For 10 crystals that contain sulfur, the table shows band gap and formation energy. These are results of r2SCAN+D3(BJ) calculations run in GPAW.

```
crystal	structure	band gap (eV)	formation energy (eV/atom)
ZrTiSe2S2	P2_1/m	0.28	-1.5747
TaNbS4	P-3m1	0.00	-1.2883
Nb2Mo2SeS7	P3m1	0.00	-1.1174
ReMo3S8	Pmm2	0.00	-0.9189
TaSnS4	P-3m1	0.00	-0.7478
TaReSn2S8	P2/m	0.00	-0.6597
NbReWSnS8	Pmm2	0.00	-0.6587
InS	rock salt	0.00	-0.6185
Pd3P2S8	P-3m1	1.69	-0.4353
CuS	P6_3/mmc	0.00	-0.3236
```

The lowest formation energy is that of ZrTiSe2S2, -1.5747 eV/atom. The highest is that of CuS, -0.3236 eV/atom. No clear pattern links the formation energy to the band gap among these crystals.